The following table gives calculated mean nearest-neighbour distance and surface energy for 6 films that contain cerium. The calculations used r2SCAN as implemented in the unnamed code.

| crystal | crystal structure | film | mean nearest-neighbour distance (Å) | surface energy (J/m²) |
|---|---|---|---|---|
| Th2CeO6(001) | Immm | 5.8 Å | 2.33 | 1.47 |
| CeAl3(111) | Cu3Au type | 5.0 Å | 2.86 | 1.24 |
| CeS(110) | rock salt | 22.1 Å | 2.82 | 1.33 |
| Ce2AsN(11-20) | R-3m | 5.6 Å | 2.54 | 1.30 |
| CeO2(100) | I4_1/amd | 8.5 Å | 2.15 | 0.73 |
| CeCo2Si2(100) | I4/mmm | 7.8 Å | 2.35 | 1.92 |

Across the table, the mean nearest-neighbour distance and the surface energy vary without a recognizable connection.